Calculated minimum direct gaps are given here for 8 crystals that contain indium. The method is PBEsol+D3(BJ), and the program is GPAW. Relaxation of the structures was done separately, with PBE. Unlike the other columns, the mean atomic mass follows directly from the formula.

| crystal | structure | minimum direct gap (eV) | mean atomic mass (u) |
|---|---|---|---|
| AlInAs2 | R3m | 0.299 | 73 |
| GaInN2 | I-42d | 0.312 | 53 |
| GaInP2 | R3m | 0.496 | 62 |
| AlGa2InS6 | Cm | 1.014 | 47 |
| MgIn4CdO8 | F-43m | 1.294 | 52 |
| Mg2In2O5 | C2/m | 1.603 | 40 |
| In2Ge2O7 | C2/m | 1.701 | 44 |
| AlGaIn2O6 | R3 | 2.034 | 42 |

In most pairs of crystals, the one with the larger minimum direct gap has the lower mean atomic mass. The tendency fails for GaInP2 and GaInN2. The minimum direct gap is 0.496 eV for GaInP2 and 0.312 eV for GaInN2. The mean atomic mass is 62 u for GaInP2 and 53 u for GaInN2, so that of GaInP2 is higher. Split the table by whether the crystals contain oxygen. The 4 that do have a mean minimum direct gap of 1.658 eV. The others have a mean of 0.530 eV. At 2.034 eV, AlGaIn2O6 has the largest minimum direct gap in the table. At the other end stands AlInAs2, with 0.299 eV.